# Calculated band gap and formation energy for crystals of space group P2_12_12_1

This table gives calculated band gap and formation energy of 7 crystals of space group P2_12_12_1. The calculations were done with PBE in GPAW. The mean atomic mass needs no calculation, since it follows from each formula.

```
crystal,band gap (eV),mean atomic mass (u),formation energy (eV/atom)
PdAsBr,0.000,87.1,-0.180
Ag2Se,0.000,98.2,-0.065
PdPBr,0.147,72.4,-0.179
K2Se5,0.998,67.6,-0.584
Rb2Se5,1.051,80.8,-0.597
Cs2Se5,1.097,94.4,-0.631
TeO2,2.894,53.2,-1.030
```

Most crystals with a higher formation energy have a smaller band gap, with some exceptions. Compare PdPBr and PdAsBr. With −0.179 eV/atom, the formation energy of PdPBr is higher than the −0.180 eV/atom of PdAsBr, yet its band gap, 0.147 eV, is larger than 0.000 eV. Going down the group in the series K2Se5 0.998 eV, Rb2Se5 1.051 eV, Cs2Se5 1.097 eV, the band gap rises at each step.